### Calculated energy above the bulk and band gap of sheets that contain sulfur

For 11 sheets that contain sulfur, the table gives the energy above the bulk and band gap as obtained from r2SCAN+rVV10 calculations carried out with VASP.

```
crystal             form  energy above the bulk (J/m²)  band gap (eV)
ZrSnS4      single layer                          0.27           0.64
WSeS            2 layers                          0.42           1.09
TiSnSeS3        2 layers                          0.30           0.00
NbWS4           2 layers                          0.40           0.00
NbS2            2 layers                          0.38           0.00
Sb4Se3S3        2 layers                          0.29           0.75
Bi4Sb2Te8S      2 layers                          0.29           0.68
NbWSe2S2        2 layers                          0.41           0.00
CoC2S2N2    single layer                          0.26           0.22
W2Te3S          2 layers                          0.33           1.13
W2TeS3      single layer                          0.37           1.71
```

Knowing the energy above the bulk of a crystal in this table tells us little about its band gap. Among the entries, 5 crystals contain tungsten. Their energy above the bulk averages 0.39 J/m², while the others average 0.30 J/m².